# Mean nearest-neighbour distances calculated for crystals that contain sulfur

For 11 crystals that contain sulfur, the mean nearest-neighbour distances were calculated with PBEsol using the unnamed code, and the results are collected in the table. No calculation was needed for the mean atomic mass, which followed from the formula.

| crystal | structure | mean atomic mass (u) | mean nearest-neighbour distance (Å) |
|---|---|---|---|
| Hg2TeS | P-4m2 | 140.2 | 2.637 |
| Pb7SeS6 | C2/m | 123.0 | 2.952 |
| SnPb5Se2S4 | P1 | 120.1 | 2.915 |
| CrHgPb2S4 | P4/mmm | 99.4 | 2.475 |
| Cd4SeS3 | R-3m | 78.1 | 2.717 |
| Cu6Hg3As4S12 | R3 | 66.7 | 2.299 |
| GeSnSeS3 | P1 | 61.1 | 2.283 |
| Sr2MgReS6 | Fm-3m | 57.8 | 2.542 |
| AlGaAg2S4 | Ama2 | 55.1 | 2.297 |
| NbPS4 | I-4 | 42.0 | 2.165 |
| Al6S7 | P2_1/m | 29.7 | 2.390 |

The mean nearest-neighbour distance ranged from 2.165 Å for NbPS4 to 2.952 Å for Pb7SeS6, so these two crystals had the smallest and the largest mean nearest-neighbour distance in the set. A larger mean nearest-neighbour distance tended to go with a higher mean atomic mass in this set. Al6S7 did not follow this tendency. Its mean nearest-neighbour distance was larger than that of GeSnSeS3 (2.390 Å against 2.283 Å), yet its mean atomic mass was lower, at 29.7 u against 61.1 u. Likewise, Hg2TeS had a mean atomic mass of 140.2 u while SnPb5Se2S4 had one of 120.1 u, which was lower, even though SnPb5Se2S4 had the larger mean nearest-neighbour distance (2.915 Å against 2.637 Å).